# Calculated volume per atom, density of states near the Fermi level and density of crystals that contain platinum

The data cover 14 crystals that contain platinum. Their volume per atom, density of states near the Fermi level and density were computed in VASP at the LDA level. Unlike the other columns, the mean atomic mass is fixed by the formula.

| crystal | structure | volume per atom (Å³) | DOS within 0.2 eV of the Fermi level (states/eV per atom) | density (g/cm³) | mean atomic mass (u) |
|---|---|---|---|---|---|
| CoNi2PtSi4 | Pm | 12.3 | 0.266 | 8.16 | 60.47 |
| TiAl2Pt | P4/mmm | 14.7 | 0.363 | 8.36 | 74.23 |
| Ni3PtSi4 | R3 | 11.8 | 0.371 | 8.48 | 60.44 |
| Nb2PtSi2 | Immm | 15.0 | 0.354 | 9.69 | 87.41 |
| NiPtSi2 | Pmn2_1 | 13.3 | 0.266 | 9.70 | 77.49 |
| ScCu4Pt | F-43m | 12.8 | 0.667 | 10.73 | 82.37 |
| NiPt2IrSi4 | Pm | 13.8 | 0.246 | 11.31 | 94.18 |
| PtSi | Pmma | 14.2 | 0.344 | 13.08 | 111.58 |
| PtMo3 | Pm-3n | 15.0 | 0.998 | 13.33 | 120.73 |
| FePt | CsCl type | 13.3 | 1.524 | 15.68 | 125.46 |
| MgTaPt2 | P4/mmm | 15.4 | 0.367 | 16.10 | 148.85 |
| AgAu2Pt | P-6m2 | 16.0 | 0.340 | 18.10 | 174.22 |
| Pt2RhIr | P3m1 | 14.3 | 1.409 | 19.93 | 171.32 |
| Pt5Mo | P-62m | 14.8 | 1.171 | 20.00 | 178.56 |

The largest value of the volume per atom is 16.0 Å³, for AgAu2Pt. The smallest is 11.8 Å³, for Ni3PtSi4. The volume per atom mostly rises with the mean atomic mass. Crystals with a higher mean atomic mass usually show a larger volume per atom. FePt and TiAl2Pt go against this tendency. FePt has the higher mean atomic mass of the two (125.46 u against 74.23 u). Yet its volume per atom is smaller (13.3 Å³ against 14.7 Å³). A mean volume per atom of 12.8 Å³ holds for the 4 crystals that contain nickel. The remaining crystals give a mean of 14.6 Å³.